Using PBEsol as implemented in Quantum ESPRESSO 7.5, the density, formation energy and mean nearest-neighbour distance were computed for 7 crystals that contain cobalt. The table summarizes these values. While the other quantities were calculated, the mean atomic mass is obtained simply from the formula.

```
crystal,structure,density (g/cm³),formation energy (eV/atom),mean nearest-neighbour distance (Å),mean atomic mass (u)
Ca6Ti2CoNiO12,R32,4.2,-2.6708,2.0592,29.36
Li7Mn4CoO12,C2,4.3,-1.9081,1.9419,21.64
La4MnFeCo2Si4,I-42m,6.5,-0.6473,2.5375,74.72
CoNiSiGe,Pmm2,7.7,-0.3389,2.3497,54.59
LaZnCo2Ni2,Ama2,8.5,-0.1462,2.4950,73.26
Co5NiCu2,P2/m,9.4,0.0735,2.4347,60.06
ZrCo5PtGe6,Cmm2,9.7,-0.3810,2.4289,78.21
```

Of all the entries, Li7Mn4CoO12 shows the smallest mean nearest-neighbour distance and La4MnFeCo2Si4 the largest, with values of 1.9419 Å and 2.5375 Å respectively. A higher mean atomic mass usually goes together with a larger mean nearest-neighbour distance in this table. The comparison of ZrCo5PtGe6 with LaZnCo2Ni2 runs against this pattern. Although ZrCo5PtGe6 has a higher mean atomic mass (78.21 u versus 73.26 u), its mean nearest-neighbour distance of 2.4289 Å is smaller than that of LaZnCo2Ni2 (2.4950 Å).